## Calculated Fermi velocities of crystals of space group R-3m

For 14 crystals of space group R-3m, the Fermi velocities were calculated with WC, using FLEUR, and are collected in the table below. The geometry of each crystal was taken from a previous relaxation with r2SCAN. The mean atomic mass in the table is fixed by the formula of each crystal, so no calculation is needed for it.

| crystal | mean atomic mass (u) | mean Fermi velocity (×10⁵ m/s) |
|---|---|---|
| ScInTe2 | 103.7 | 2.6 |
| AuPd | 151.7 | 4.7 |
| GaSbN2 | 54.9 | 4.8 |
| ZrMoN2 | 53.8 | 4.9 |
| NbMoN2 | 54.2 | 5.2 |
| HfTiC2 | 62.6 | 5.7 |
| IrMo | 144.1 | 6.3 |
| HfTiN2 | 63.6 | 6.4 |
| WMo | 139.9 | 6.8 |
| TiNbN2 | 42.2 | 7.1 |
| YHfN2 | 73.9 | 8.8 |
| NaHg | 111.8 | 9.4 |
| GaHgSe2 | 107.1 | 10.9 |
| AlSb | 74.4 | 13.1 |

In this table, the mean atomic mass and the Fermi velocity show no clear relation to each other. YHfN2 and AlSb almost share a mean atomic mass (73.9 u, 74.4 u), while their Fermi velocity values, 8.8 ×10⁵ m/s and 13.1 ×10⁵ m/s, lie clearly apart.